# Band gap, volume per atom and maximum atomic spin moment of crystals that contain sulfur

In the following table, 7 crystals that contain sulfur are compared by their band gap, volume per atom and maximum atomic spin moment. These values come from calculations with PBE in the unnamed plane-wave code. Unlike the other columns, the mean atomic mass was not calculated in the runs but simply worked out from the formula.

| crystal | band gap (eV) | volume per atom (Å³) | max. spin moment of an atom (μB) | mean atomic mass (u) |
|---|---|---|---|---|
| K2MnS2 (Ibam) | 1.0 | 27.75 | 4.1 | 39 |
| V4SeS7 (R3m) | 0.0 | 18.07 | 0.8 | 42 |
| FeCu2GeS4 (I-42m) | 0.0 | 18.78 | 3.0 | 48 |
| Rb2MnS2 (Ibam) | 1.1 | 30.51 | 4.1 | 58 |
| VPbS3 (P6_3/mmc) | 0.0 | 20.63 | 0.5 | 71 |
| FeAuSO (Cmme) | 0.0 | 15.55 | 3.3 | 75 |
| NdS (rock salt) | 0.0 | 24.17 | 3.4 | 88 |

There is a general tendency for the volume per atom and the band gap to rise together, so a larger volume per atom usually comes with a larger band gap. Rb2MnS2 has the largest volume per atom in the table (30.51 Å³), while the smallest volume per atom belongs to FeAuSO (15.55 Å³).